For 13 crystals that contain lithium, the table gives the density, band gap and volume per atom as calculated with r2SCAN in VASP. The mean atomic mass is not a result of the calculations. It follows directly from the formula.

```json
[
  {"crystal": "LiCu2N2", "structure": "I4/mmm", "density (g/cm³)": 5.7, "mean atomic mass (u)": 32.41, "band gap (eV)": 0.0, "volume per atom (Å³)": 9.392},
  {"crystal": "KLiTaNbO6", "structure": "R3", "density (g/cm³)": 5.6, "mean atomic mass (u)": 41.59, "band gap (eV)": 3.3, "volume per atom (Å³)": 12.368},
  {"crystal": "RbLiTa2O6", "structure": "P4/mmm", "density (g/cm³)": 7.2, "mean atomic mass (u)": 55.03, "band gap (eV)": 2.6, "volume per atom (Å³)": 12.678},
  {"crystal": "LiCl", "structure": "NiAs type", "density (g/cm³)": 2.0, "mean atomic mass (u)": 21.20, "band gap (eV)": 5.8, "volume per atom (Å³)": 17.472},
  {"crystal": "Li2MgTl", "structure": "Heusler", "density (g/cm³)": 5.4, "mean atomic mass (u)": 60.64, "band gap (eV)": 0.0, "volume per atom (Å³)": 18.623},
  {"crystal": "Li2CdSn", "structure": "Heusler", "density (g/cm³)": 5.4, "mean atomic mass (u)": 61.25, "band gap (eV)": 0.0, "volume per atom (Å³)": 18.701},
  {"crystal": "Li4PbP2", "structure": "R-3m", "density (g/cm³)": 3.7, "mean atomic mass (u)": 42.42, "band gap (eV)": 0.0, "volume per atom (Å³)": 19.084},
  {"crystal": "LiAuSb", "structure": "P4/nmm", "density (g/cm³)": 8.0, "mean atomic mass (u)": 108.56, "band gap (eV)": 0.0, "volume per atom (Å³)": 22.423},
  {"crystal": "Rb3LiO2", "structure": "Pn-3m", "density (g/cm³)": 3.6, "mean atomic mass (u)": 49.22, "band gap (eV)": 1.5, "volume per atom (Å³)": 22.845},
  {"crystal": "LiPb", "structure": "Pmmn", "density (g/cm³)": 7.5, "mean atomic mass (u)": 107.07, "band gap (eV)": 0.0, "volume per atom (Å³)": 23.760},
  {"crystal": "Na2LiScCl6", "structure": "Fm-3m", "density (g/cm³)": 2.1, "mean atomic mass (u)": 31.06, "band gap (eV)": 4.2, "volume per atom (Å³)": 24.099},
  {"crystal": "LiLaBi2", "structure": "P4/nmm", "density (g/cm³)": 8.2, "mean atomic mass (u)": 140.95, "band gap (eV)": 0.0, "volume per atom (Å³)": 28.705},
  {"crystal": "Ba6LiBiN2", "structure": "P-6m2", "density (g/cm³)": 4.8, "mean atomic mass (u)": 106.79, "band gap (eV)": 0.0, "volume per atom (Å³)": 36.598}
]
```

Of all the crystals listed, LiLaBi2 has the highest density (8.2 g/cm³) and LiCl the lowest (2.0 g/cm³). A higher density mostly goes with a higher mean atomic mass in this table. Against this tendency, LiCu2N2 has a higher density than Ba6LiBiN2 (5.7 g/cm³ against 4.8 g/cm³) and still a lower mean atomic mass (32.41 u against 106.79 u). Density is mean atomic mass over volume per atom. So even though Ba6LiBiN2 has heavier atoms than LiCu2N2, their larger volume, 36.598 Å³ per atom against 9.392 Å³, makes it the less dense of the two.